### The ionisation energy, electron affinity and surface energy of films with (10-10) faces

For 8 films with (10-10) faces we compute the ionisation energy, electron affinity and surface energy with PBEsol, using GPAW, and collect the results in the table below.

```
crystal	crystal structure	film	ionisation energy (eV)	electron affinity (eV)	surface energy (J/m²)
BaCl2(10-10)	P-62m	20.8 Å	6.837	2.350	0.294
Al2S3(10-10)	R-3c	3.5 Å	6.314	3.423	0.296
MgZn5O6(10-10)	P31m	4.9 Å	6.199	4.282	1.109
MgTe(10-10)	wurtzite	15.8 Å	5.888	3.475	0.332
CsCdBr3(10-10)	P6_3/mmc	13.2 Å	5.730	2.691	0.080
LiAgCl2(10-10)	R-3m	4.3 Å	5.263	3.799	0.258
ZnTe(10-10)	P6_3mc	7.4 Å	5.175	3.730	0.377
InAs(10-10)	wurtzite	11.1 Å	4.872	4.292	0.476
```

- The surface energy spans a range from 0.080 J/m² for CsCdBr3(10-10) to 1.109 J/m² for MgZn5O6(10-10).
- Crystals with a larger electron affinity mostly have a higher surface energy as well.
- One exception concerns LiAgCl2(10-10) and Al2S3(10-10): LiAgCl2(10-10) has the larger electron affinity, 3.799 eV compared with 3.423 eV, but its surface energy, 0.258 J/m², is lower than the 0.296 J/m² of Al2S3(10-10).
- MgZn5O6(10-10) and InAs(10-10) have nearly the same electron affinity, 4.282 eV and 4.292 eV, yet their surface energy differs clearly: 1.109 J/m² against 0.476 J/m².